Static permittivity, band gap and electronic permittivity of crystals that contain fluorine

I calculated the static permittivity, band gap and electronic permittivity of 6 crystals that contain fluorine with PBEsol, using the unnamed code, and collected the results in the table below.

```
crystal  structure  static relative permittivity  band gap (eV)  electronic relative permittivity
Li2HfF6      P-31m                          9.31            7.6                             2.330
Li2SnF6       P321                          7.61            5.4                             2.203
Li2GeF6       P321                          7.21            6.3                             2.125
Li2PbF6       P321                          8.50            3.4                             2.496
MgF2        rutile                          5.43            6.9                             2.040
Li2SiF6       P321                          6.94            8.3                             1.996
```

The band gap is largest for Li2SiF6, at 8.3 eV, and smallest for Li2PbF6, at 3.4 eV. On the whole, a higher electronic permittivity goes with a smaller band gap in this table. Compare Li2HfF6 with Li2GeF6. With 2.330 against 2.125, Li2HfF6 has a higher electronic permittivity, yet its band gap of 7.6 eV is larger than the 6.3 eV of Li2GeF6. I see a steady fall of the band gap along Li2SiF6 8.3 eV, Li2GeF6 6.3 eV, Li2SnF6 5.4 eV, Li2PbF6 3.4 eV, where a single element moves down a group.